Listed here are 11 point defects in crystals that contain palladium together with their change in volume per atom and distance to the site's neighbours. The values come from EAM calculations run in LAMMPS 22 Jul 2025.

<table>
<tr><th>crystal</th><th>crystal structure</th><th>defect</th><th>change in volume (%)</th><th>mean distance to neighbours (Å)</th></tr>
<tr><td>Co5Ni4Pd</td><td>P3m1</td><td>8.33% Fe</td><td>0.147</td><td>2.520</td></tr>
<tr><td>Ni5Pd3</td><td>Pm</td><td>16.7% Co</td><td>-2.251</td><td>2.625</td></tr>
<tr><td>CuPd</td><td>CsCl type</td><td>3.12% Pt</td><td>0.146</td><td>2.638</td></tr>
<tr><td>Co4PdPt3</td><td>Pmmm</td><td>16.7% Al</td><td>0.623</td><td>2.652</td></tr>
<tr><td>FeCo3Pd2</td><td>P3m1</td><td>16.7% Cu</td><td>0.151</td><td>2.658</td></tr>
<tr><td>CoNiPd</td><td>P3m1</td><td>11.1% Ag</td><td>1.991</td><td>2.663</td></tr>
<tr><td>Pd</td><td>fcc</td><td>Zr-doped, cell of 27 atoms</td><td>2.329</td><td>2.805</td></tr>
<tr><td>TaPd3</td><td>I4/mmm</td><td>Au-doped, cell of 36 atoms</td><td>0.384</td><td>2.834</td></tr>
<tr><td>Ti2Pd3</td><td>Cmcm</td><td>8.33% Ag</td><td>0.725</td><td>2.876</td></tr>
<tr><td>PdPt</td><td>P4/mmm</td><td>12.5% Pb, −0.5% biaxial strain in the (001) plane</td><td>4.639</td><td>2.878</td></tr>
<tr><td>Pd2Pt</td><td>P-3m1</td><td>11.1% Pb</td><td>3.373</td><td>2.879</td></tr>
</table>

Crystals with a larger change in volume per atom tend to have a larger distance to the site's neighbours as well. The trend does not hold for CoNiPd with 11.1% Ag and Au-doped TaPd3. Although CoNiPd with 11.1% Ag has a larger change in volume per atom (1.991 % versus 0.384 %), its distance to the site's neighbours is smaller, at 2.663 Å compared with 2.834 Å. On average, the distance to the site's neighbours is 2.603 Å for the 3 crystals that contain nickel, and 2.777 Å for the rest. The distance to the site's neighbours ranges from 2.520 Å for Co5Ni4Pd with 8.33% Fe to 2.879 Å for Pd2Pt with 11.1% Pb.